### Calculated volume per atom and density for crystals that contain yttrium

The following 17 crystals that contain yttrium were calculated with PET-OMat-S+D3(BJ) in UPET 0.3.1. The table gives their volume per atom and density. The mean atomic mass is not a calculated result but follows directly from the formula.

| crystal | structure | volume per atom (Å³) | density (g/cm³) | mean atomic mass (u) |
|---|---|---|---|---|
| YAlIn2N4 | I-42m | 14.69 | 5.674 | 50.19 |
| YScAl2N4 | Pmm2 | 10.64 | 4.756 | 30.48 |
| Y2GaN3 | R3 | 15.38 | 5.210 | 48.26 |
| Y2SeS2 | P-3m1 | 32.09 | 3.321 | 64.18 |
| YAlIn2N4 | P1 | 14.72 | 5.662 | 50.19 |
| YAlSe3 | R-3c | 22.26 | 5.263 | 70.56 |
| Y2O3 | R3m | 15.12 | 4.961 | 45.16 |
| Y2ScAlN4 | R3m | 12.02 | 5.281 | 38.22 |
| YScGa2N4 | I-4 | 13.65 | 5.007 | 41.17 |
| Y2AlN3 | R3 | 14.98 | 4.559 | 41.14 |
| YNiBi | half-Heusler | 21.86 | 9.031 | 118.86 |
| YTaBr2Cl6 | P1 | 29.37 | 3.632 | 64.24 |
| YCuSe2 | P2_1/c | 20.22 | 6.371 | 77.60 |
| YSc5N6 | P4/mmm | 11.80 | 4.662 | 33.14 |
| Y2O3 | P6/mmm | 18.45 | 4.064 | 45.16 |
| YAlN2 | P3m1 | 14.08 | 4.244 | 35.98 |
| Y4MgZnS8 | F-43m | 23.57 | 3.531 | 50.13 |

Y2SeS2 shows the largest volume per atom in the table (32.09 Å³). The smallest volume per atom belongs to YScAl2N4 (10.64 Å³). In general, a larger volume per atom goes with a higher mean atomic mass in this table. The tendency does not hold for Y2SeS2 and YNiBi. Although Y2SeS2 has a larger volume per atom (32.09 Å³ against 21.86 Å³), its mean atomic mass is lower (64.18 u against 118.86 u). The comparison of Y2O3 (P6/mmm) with YAlIn2N4 (I-42m) gives another exception. Although Y2O3 (P6/mmm) has a larger volume per atom (18.45 Å³ versus 14.69 Å³), its mean atomic mass is lower: 45.16 u against 50.19 u for YAlIn2N4 (I-42m). The 9 crystals that contain nitrogen have a mean volume per atom of 13.55 Å³, against 22.87 Å³ for the others. With volume per atom values of 22.26 Å³ and 21.86 Å³, YAlSe3 and YNiBi are close in volume per atom. Their mean atomic mass values, 70.56 u and 118.86 u, are not.